Here you will find 10 sheets that contain iodine together with their band gap and mean nearest-neighbour distance. Every value comes from a PBE calculation run in GPAW 26.7.0.

| crystal | band gap (eV) | mean nearest-neighbour distance (Å) |
|---|---|---|
| InTlI2 | 2.2 | 3.28 |
| Y4C4I3Br | 0.0 | 2.24 |
| AsI3 | 2.2 | 2.89 |
| PI3 | 2.0 | 2.80 |
| YCI | 0.0 | 2.26 |
| BiSbIBr5 | 2.5 | 2.88 |
| AgHgI2 | 0.0 | 2.86 |
| BiI3 | 2.6 | 3.12 |
| SbI3 | 2.2 | 3.06 |
| Bi2I3BrCl2 | 2.7 | 2.89 |

On the whole, mean nearest-neighbour distance and band gap rise together here: a larger mean nearest-neighbour distance usually comes with a larger band gap. The trend does not hold for InTlI2 and Bi2I3BrCl2. InTlI2 has a larger mean nearest-neighbour distance than Bi2I3BrCl2 (3.28 Å and 2.89 Å). Its band gap of 2.2 eV is still smaller than the 2.7 eV of Bi2I3BrCl2. If you split the table, the 3 crystals that contain bismuth come to a mean band gap of 2.6 eV, compared with 1.2 eV for the rest.